Single layers compared by ionisation energy, electron affinity and mean nearest-neighbour distance

What follows is a table of 9 single layers, each given with its ionisation energy, electron affinity and mean nearest-neighbour distance. None of these figures was measured: they come from calculations with LAK, carried out in VASP 6.6.1.

```
crystal     ionisation energy (eV)  electron affinity (eV)  mean nearest-neighbour distance (Å)
MoO3                         8.941                     6.3                                 1.76
CoBr2                        6.857                     5.1                                 2.63
LiBrO4                       8.793                     4.5                                 1.69
Pt2SnTe4S2                   5.562                     4.2                                 2.58
GeS2                         6.160                     4.0                                 2.25
InTe                         5.572                     3.9                                 2.89
GaTe                         5.454                     3.7                                 2.62
AlTe                         4.947                     3.1                                 2.63
BN                           6.045                     1.0                                 1.45
```

A larger electron affinity usually goes along with a higher ionisation energy, although the pattern is not strict. The trend fails for Pt2SnTe4S2 against BN: Pt2SnTe4S2 leads in electron affinity (4.2 eV against 1.0 eV), but its ionisation energy is lower (5.562 eV against 6.045 eV). The largest electron affinity in the table belongs to MoO3 (6.3 eV), the smallest to BN (1.0 eV).